# Point defects in crystals that contain zirconium: density of states near the Fermi level and defect formation energy

The table lists density of states near the Fermi level and defect formation energy for 10 point defects in crystals that contain zirconium, calculated with PBEsol in GPAW.

```
crystal     crystal structure                                               defect  DOS within 0.4 eV of the Fermi level (states/eV per atom)  defect formation energy (eV)
ZrHfC2                   Pmmn  C vacancy (next to 2 Hf and 4 Zr), cell of 31 atoms                                                        0.2                         1.235
ZrHf4N5                  C2/m                     H interstitial, cell of 31 atoms                                                        0.3                         1.336
CaZrPt6B                 P4mm                         Ca vacancy, cell of 35 atoms                                                        0.3                         3.725
ZrTiSi2                Pmc2_1                  Ti-on-Zr antisite, cell of 32 atoms                                                        0.4                         0.348
ZrHfTiN3                 Imm2                  Ti-on-Zr antisite, cell of 30 atoms                                                        0.4                         0.188
ZrTaIr2Si2             Pmn2_1    Si-on-Ir antisite (site 2 of 2), cell of 24 atoms                                                        0.4                         1.806
ZrCo2Si2               I4/mmm                  Zr-on-Co antisite, cell of 25 atoms                                                        0.5                         2.901
Zr5CdPb3             P6_3/mcm                         Cd vacancy, cell of 35 atoms                                                        0.8                         0.925
ZrFe2             cubic Laves                  Zr-on-Fe antisite, cell of 24 atoms                                                        1.0                         0.948
ScZrCo4                 F-43m                  Sc-on-Co antisite, cell of 24 atoms                                                        1.2                         1.628
```

Between the density of states near the Fermi level and the defect formation energy of these crystals no clear connection appears. The Ca vacancy in CaZrPt6B has the highest defect formation energy in the table, 3.725 eV, and the Ti-on-Zr antisite in ZrHfTiN3 the lowest, 0.188 eV. All defects are neutral, and their energies are for atoms exchanged with the pure elements.